Calculated shear modulus, elastic constant C33 and elastic constant C44 for crystals of two elements

The table listed the shear modulus, elastic constant C33 and elastic constant C44 of 9 crystals of two elements, calculated with PBE in the unnamed code. The mean atomic mass came from the formula alone and needed no calculation.

```
crystal	shear modulus (GPa)	C33 (GPa)	mean atomic mass (u)	C44 (GPa)
Al2O3 (R-3)	124	328.9	20.4	88.1
NbO2 (rutile)	99	346.1	41.6	92.4
SnO2 (P3_121)	7	43.0	50.2	7.9
SnO2 (rutile)	84	376.2	50.2	84.6
Si3Sn (P-4m2)	47	117.8	50.7	56.0
LaC2 (I4/mmm)	34	342.2	54.3	11.8
CaEu (WC type)	8	35.3	96.0	7.7
TaN (I4_1md)	253	661.3	97.5	232.6
AlW2 (P4_2/mnm)	122	483.9	131.6	99.1
```

TaN showed the highest elastic constant C44 in the table (232.6 GPa), while the lowest elastic constant C44, 7.7 GPa, was found for CaEu. The crystals with the higher elastic constant C44 generally also had the higher shear modulus. The tendency did not hold for NbO2 and Al2O3. With a higher elastic constant C44 (92.4 GPa against 88.1 GPa), NbO2 nevertheless had the lower shear modulus of the two (99 GPa against 124 GPa).